We calculate the formation energy, elastic constant C11, shear modulus and elastic constant C13 of 14 crystals of space group R3 with MACE-MPA-0, using MACE, and collect the results in the table below.

```
crystal     formation energy (eV/atom)  C11 (GPa)  shear modulus (GPa)  C13 (GPa)
Cr3ReSi4                        -0.337        373                124.5      138.5
LuYSc2O6                        -3.693        286                 75.9       93.3
LiAlSn2O6                       -2.143        265                 75.8       75.2
Ru4Si3Pb                        -0.248        292                 72.9       92.5
Ni3IrSi4                        -0.487        272                 61.8      154.8
TiCd2GeO6                       -1.984        264                 46.2       82.6
LiPb2BiO6                       -1.244        136                 37.6       41.9
ScAl2InS6                       -1.072        136                 34.1       55.9
GaIn6P7                         -0.253        117                 30.1       42.6
Cr2AlSbSe6                      -0.509         82                 24.0       24.5
Al2In2S3O3                      -1.342        159                 19.2       36.1
Sc2GaInSe6                      -1.013         89                 17.9       40.2
Pd4Si3Ge                        -0.380        163                 16.5       98.5
ZnSnBi2O6                       -1.516        161                 16.1       32.4
```

In this table the formation energy and the elastic constant C13 show no clear relation. For the 6 crystals that contain oxygen, the mean formation energy is -1.987 eV/atom, compared with -0.537 eV/atom for the rest.